For 7 crystals that contain indium, we calculated the density, minimum direct gap and mean nearest-neighbour distance with rev-vdW-DF2, using VASP. The results are collected in the table. The mean atomic mass in the table is not a result of the calculations. It follows directly from the chemical formula.

```
crystal,structure,density (g/cm³),mean atomic mass (u),minimum direct gap (eV),mean nearest-neighbour distance (Å)
In8Te2Se3S3,Cm,5.161,94.2,0.213,2.6545
GaInSe2,P-3m1,5.180,85.6,0.286,2.5824
InS,P6_3/mmc,4.559,73.4,0.673,2.5427
InBr,CsCl type,5.261,97.4,0.961,3.4177
InBr3,P2_1/c,4.322,88.6,2.192,2.5279
InB2N3,P6_3/mcm,4.053,29.7,2.320,1.5663
MgIn2H8,P-3m1,2.688,23.8,3.475,1.7851
```

The minimum direct gap ranges from 0.213 eV for In8Te2Se3S3 to 3.475 eV for MgIn2H8. On the whole, the minimum direct gap falls as the density rises: where the density is higher, the minimum direct gap is mostly smaller. Not every pair fits. Take InBr (density 5.261 g/cm³, minimum direct gap 0.961 eV) and In8Te2Se3S3 (density 5.161 g/cm³, minimum direct gap 0.213 eV): InBr has the higher density, yet its minimum direct gap is larger.